The entries of the following table give the minimum direct gap, electron affinity and ionisation energy of 9 films with (010) faces, as computed with PBE in GPAW. Structural relaxation had been carried out with LDA before the properties were calculated.

```
crystal             crystal structure    film  minimum direct gap (eV)  electron affinity (eV)  ionisation energy (eV)
Ge2Sb2Se5(010)                     Cm  11.2 Å                    0.598                   3.776                   4.290
ZnCdSb3I(010)                      Cc  10.0 Å                    0.365                   4.210                   4.574
GaIn2AsP2(010)                   Imm2  18.3 Å                    0.956                   4.000                   4.956
ZnCd2Te2Se(010)                  Imm2   4.3 Å                    1.744                   3.330                   5.073
Mg2CdHg2Te3S2(010)                 Cm   6.5 Å                    1.759                   3.740                   5.475
Ta2O5(010)                       Cmmm  12.9 Å                    2.027                   4.566                   5.548
Al2Ga3P5(010)                      Cm   3.8 Å                    2.180                   3.759                   5.760
Si2N2O(010)                    Cmc2_1  11.0 Å                    3.342                   3.029                   6.301
ZrHfO4(010)                        Pc  15.0 Å                    3.584                   3.584                   7.122
```

The minimum direct gap and the ionisation energy broadly rise together. Where the minimum direct gap is larger, the ionisation energy is usually higher too. Comparing Ge2Sb2Se5(010) with ZnCdSb3I(010) shows a departure from the tendency: Ge2Sb2Se5(010) has the larger minimum direct gap (0.598 eV versus 0.365 eV) but the lower ionisation energy (4.290 eV versus 4.574 eV). At 3.584 eV, the minimum direct gap of ZrHfO4(010) is largest among these crystals, and at 0.365 eV, that of ZnCdSb3I(010) is smallest.